### Computed mean nearest-neighbour distance and density for crystals of three elements

We calculated the mean nearest-neighbour distance and density of 16 crystals of three elements with PET-OMat-S in UPET. The results are collected in the table.

\begin{tabular}{lrr}
\hline
crystal & mean nearest-neighbour distance (Å) & density (g/cm³) \\
\hline
La2Sn5Pb (Pmmm) & 3.391 & 7.877 \\
Cd4Te3S (Pm-3m) & 3.001 & 6.640 \\
YInPt (P-62m) & 2.893 & 10.045 \\
In5BiSb4 (Imm2) & 2.880 & 5.662 \\
RbCd4As3 (R-3m) & 2.835 & 5.544 \\
Ta2RuW (P4/mmm) & 2.777 & 16.245 \\
HfPtSn (half-Heusler) & 2.762 & 12.596 \\
MgIn2Se4 (spinel) & 2.671 & 5.031 \\
SrGaCu2 (R-3m) & 2.636 & 5.571 \\
HfSnS4 (Imma) & 2.567 & 4.910 \\
PbHF (half-Heusler) & 2.557 & 7.327 \\
NiPdSi2 (Pmmn) & 2.393 & 7.029 \\
MnPdS2 (Pmm2) & 2.329 & 4.850 \\
TaNb2N3 (P2\_1/m) & 2.201 & 10.312 \\
TaVN2 (Imm2) & 2.141 & 10.950 \\
CaFe4O8 (R-3m) & 1.945 & 4.133 \\
\hline
\end{tabular}

Of the crystals listed, Ta2RuW has the highest density (16.245 g/cm³) and CaFe4O8 the lowest (4.133 g/cm³). No clear link between the mean nearest-neighbour distance and the density is apparent in these data. Crystals that contain tantalum, 3 in this table, reach a mean density of 12.502 g/cm³. The remaining crystals have a mean of 6.709 g/cm³.